## Maximum atomic spin moments of crystals of space group P-4m2

What follows is a table of maximum atomic spin moments for 7 crystals of space group P-4m2, computed with rSCAN in VASP. The crystal structures had been relaxed with PBEsol before these calculations. Mean atomic masses are taken from the formulas rather than calculated.

<table>
<tr><th>crystal</th><th>mean atomic mass (u)</th><th>max. spin moment of an atom (μB)</th></tr>
<tr><td>Y2Co2S3O3</td><td>44</td><td>0.838</td></tr>
<tr><td>MnAl2ReSn2</td><td>89</td><td>3.168</td></tr>
<tr><td>Mn3NiN</td><td>48</td><td>3.247</td></tr>
<tr><td>MnAl2RePb2</td><td>118</td><td>3.293</td></tr>
<tr><td>VFeNi3Pd3</td><td>75</td><td>3.351</td></tr>
<tr><td>Mn3PtN</td><td>75</td><td>3.443</td></tr>
<tr><td>Mn3Co3Sn2</td><td>72</td><td>3.464</td></tr>
</table>

No clear trend links mean atomic mass to maximum atomic spin moment in this set. Of all entries, Mn3Co3Sn2 shows the largest maximum atomic spin moment, 3.464 μB, and Y2Co2S3O3 the smallest, 0.838 μB.